For 9 crystals that contain oxygen we calculated the band gaps with revTPSS in VASP. The values are set out in the following table. Structural relaxation was carried out separately, with r2SCAN, prior to these calculations. The mean atomic mass is not a calculated result: it follows directly from the chemical formula.

```
crystal	structure	band gap (eV)	mean atomic mass (u)
FeRuSb2O6	R3	0.00	49.64
FeRuBi2O6	R3	0.00	67.09
Nb3SnPb2O9	P-3m1	0.00	63.72
LiAlSn2O6	Pmm2	0.18	36.73
HfGeO4	P-4m2	1.34	52.52
BaPdO3	P6_3/mmc	1.64	58.35
YInO3	Pm	2.06	50.34
KHf2BiO6	P4/mmm	2.26	70.11
Hf2GeO6	C222	4.80	58.40
```

In this table there is no clear relationship between band gap and mean atomic mass. Averaged over the 3 crystals that contain hafnium, the band gap is 2.80 eV. For the others the mean is 0.65 eV.